Computed minimum optical phonon frequency, effective electron mass and maximum zone-centre phonon frequency without LO shift for crystals that contain potassium

This table brings together 8 crystals that contain potassium and reports their minimum optical phonon frequency, effective electron mass and maximum zone-centre phonon frequency without LO shift, which we compute with PBEsol in GPAW 26.7.0.

```
crystal,structure,min. optical phonon at Γ (cm⁻¹),electron mass (mₑ),"max. phonon at Γ, no LO shift (cm⁻¹)"
KMgH3,cubic perovskite,190,0.352,1221
KYSn2O6,Fm-3m,-296,0.221,850
CsKPtF6,F-43m,32,2.276,571
KLi2Sb,Heusler,124,0.474,256
RbK3Na4Se4,P-43m,40,0.275,177
K5Br2Cl3,Immm,46,0.407,167
K2AgBr3,P-3m1,49,0.345,163
KAgI2,P-3m1,52,0.235,133
```

KYSn2O6 has the smallest effective electron mass of the set and CsKPtF6 the largest, with 0.221 mₑ and 2.276 mₑ. Across the table, the minimum optical phonon frequency and the effective electron mass appear unrelated.

The table lists imaginary phonon frequencies as negative numbers. Any negative entry therefore marks a structure that is not stable in the form given.